Calculated minimum direct gap and ionisation energy for films with (110) faces

We take 16 films with (110) faces and compare their minimum direct gap and ionisation energy, calculated with PW91 using GPAW 26.7.0. Before these calculations, the structures had been relaxed with PBE.

```
crystal	crystal structure	film	minimum direct gap (eV)	ionisation energy (eV)
CdS(110)	zinc blende	4.2 Å	2.249	6.081
SiO2(110)	rutile	12.0 Å	3.951	8.049
InP(110)	–	8 Å, P at the surface	1.192	5.285
SrF2(110)	fluorite	10.4 Å	5.374	6.510
GaN(110)	zinc blende	8.0 Å	1.577	5.809
Cs2PbCl6(110)	Fm-3m	15.3 Å	1.392	7.343
ScPO4(110)	I4_1/amd	9.4 Å	4.098	7.901
SiGeO4(110)	C222_1	5.1 Å	4.264	8.482
SiGe(110)	zinc blende	9.9 Å, H-capped	1.214	4.489
In2SbP(110)	–	8 Å, Sb at the surface	0.624	4.332
AlAs(110)	zinc blende	10.1 Å	1.324	5.372
InSb(110)	zinc blende	18.8 Å	0.273	4.383
Li2O(110)	antifluorite	4.9 Å	3.156	4.730
LiBO2(110)	I-42d	4.5 Å	5.337	6.202
In2BiAs(110)	–	10 Å, As at the surface	0.187	4.651
Ga2AsP(110)	Pmc2_1	6.9 Å	1.410	5.212
```

Crystals with a larger minimum direct gap tend to have a higher ionisation energy as well, though not in every case. The trend fails for Li2O(110) and Cs2PbCl6(110). Li2O(110) leads in minimum direct gap, 3.156 eV to 1.392 eV, and yet its ionisation energy of 4.730 eV is lower than the 7.343 eV of Cs2PbCl6(110).